## Crystals that contain carbon and their density and volume per atom

Here we collect the density and volume per atom of 9 crystals that contain carbon. The values come from calculations with MACE-MPA-0, run in MACE. The mean atomic mass comes from the chemical formula, not from the calculations.

| crystal | density (g/cm³) | volume per atom (Å³) | mean atomic mass (u) |
|---|---|---|---|
| Ta4BC (I422) | 15.46 | 13.370 | 124.4 |
| Ta3C2 (R-3m) | 14.81 | 12.713 | 113.4 |
| Ta2Cr2CN3 (C2/m) | 11.41 | 9.455 | 65.0 |
| TiWC (Pna2_1) | 10.65 | 12.662 | 81.2 |
| Nb3Mo3C4 (P4mm) | 8.24 | 12.381 | 61.5 |
| Nb6C5 (C2/m) | 7.57 | 12.315 | 56.1 |
| Zr2Nb2MoC5 (R-3m) | 7.29 | 11.944 | 52.4 |
| Ti2SiC (R-3m) | 4.31 | 13.087 | 34.0 |
| Si8GeC (Imm2) | 2.80 | 18.354 | 30.9 |

In this set, the density does not follow the volume per atom in any clear way. The density of a crystal follows from two numbers. These are the mean atomic mass and the volume per atom. Dividing the first by the second and multiplying by 1.6605 gives g/cm³, for mass in u and volume in Å³. Si8GeC has the largest volume per atom in the table, 18.354 Å³. Ta2Cr2CN3 has the smallest, 9.455 Å³.